The table lists the Young's modulus and bulk modulus of 10 crystals that contain carbon, calculated with PET-OMat-S in UPET. Mean atomic mass comes from the formula, not from the calculations.

```
crystal    structure  mean atomic mass (u)  Young's modulus (GPa)  bulk modulus (GPa)
Ta2W3CN4        P3m1                    98                  472.5               347.3
TaNbW2C4        P2/m                    86                  433.4               327.3
TaNb2C3         Immm                    67                  421.5               294.5
Ta2Nb2CN2       Pmm2                    84                  398.7               276.7
WMoC        P2_12_12                    97                  380.3               307.4
Hf5CN4          I4/m                    96                  375.5               251.0
Zr2Hf2CN3      P-6m2                    74                  283.0               210.9
Ti2Ru2CN       I-4m2                    54                  216.2               200.1
Co2Ir2C       P4/mmm                   103                  205.0               233.9
Mg3ZnC4N8       R-3m                    19                   79.3                92.3
```

- As a rule, a higher Young's modulus goes with a higher bulk modulus in this table.
- TaNb2C3 runs against this: its Young's modulus is higher than that of WMoC (421.5 GPa against 380.3 GPa), but its bulk modulus is lower (294.5 GPa against 307.4 GPa).
- The highest bulk modulus belongs to Ta2W3CN4, the lowest to Mg3ZnC4N8.
- Mean bulk modulus: 327.3 GPa for the 3 crystals that contain tungsten, 222.8 GPa for the rest.